This table reports calculated elastic constant C12, elastic constant C33 and formation energy for 9 crystals of three elements. The calculations used r2SCAN in the unnamed plane-wave code.

| crystal | structure | C12 (GPa) | C33 (GPa) | formation energy (eV/atom) |
|---|---|---|---|---|
| GaPO4 | I-4 | -9.9 | 58 | -2.31 |
| InAuTe2 | I-42d | 42.2 | 61 | -0.30 |
| AlGa3Sb4 | P-4m2 | 19.0 | 86 | -0.24 |
| ZnCdO2 | R3m | 92.6 | 221 | -1.34 |
| Ti2AlB | P6_3/mmc | 76.4 | 236 | -0.40 |
| Nb3AlC2 | P6_3/mmc | 107.0 | 353 | -0.68 |
| AlCuIr2 | P3m1 | 150.1 | 439 | -0.15 |
| TiMoN | R3m | 129.5 | 444 | -0.87 |
| TiMoC2 | P4/mmm | 201.2 | 696 | -0.55 |

No clear relation between formation energy and elastic constant C12 is apparent in this table.